**Density, elastic constant C13 and elastic constant C44 of crystals of two elements**

Using the unnamed code, I obtained the density, elastic constant C13 and elastic constant C44 of 9 crystals of two elements at the r2SCAN level. These calculated values are listed in the table.

```
crystal	structure	density (g/cm³)	C13 (GPa)	C44 (GPa)
WSi2	P6_222	9.961	149.39	155.8
NbAs	NiAs type	7.818	138.71	96.9
Ti2N	rutile	4.950	110.28	153.2
FeSi2	P4/mmm	5.072	102.54	138.4
Nb2B	CdI2 type	7.396	96.58	15.2
CdO	P6_3mc	6.538	89.98	14.8
CaCu5	P6/mmm	6.725	77.39	50.6
CdTe	P3_221	6.338	36.35	19.4
Th5Sn3	P6_3/mcm	10.043	33.84	32.8
```

On the whole, the elastic constant C44 rises with the elastic constant C13: where the elastic constant C13 is higher, the elastic constant C44 is mostly higher too. This does not hold for CdO and Th5Sn3. Although CdO has the higher elastic constant C13 (89.98 GPa against 33.84 GPa), its elastic constant C44 (14.8 GPa) is lower than that of Th5Sn3 (32.8 GPa).

The comparison of Nb2B with CaCu5 runs against the tendency too: the elastic constant C13 is higher for Nb2B (96.58 GPa) than for CaCu5 (77.39 GPa), but the elastic constant C44 of Nb2B (15.2 GPa) is lower than the 50.6 GPa I calculate for CaCu5. I find the highest elastic constant C44 for WSi2 (155.8 GPa) and the lowest elastic constant C44 for CdO (14.8 GPa).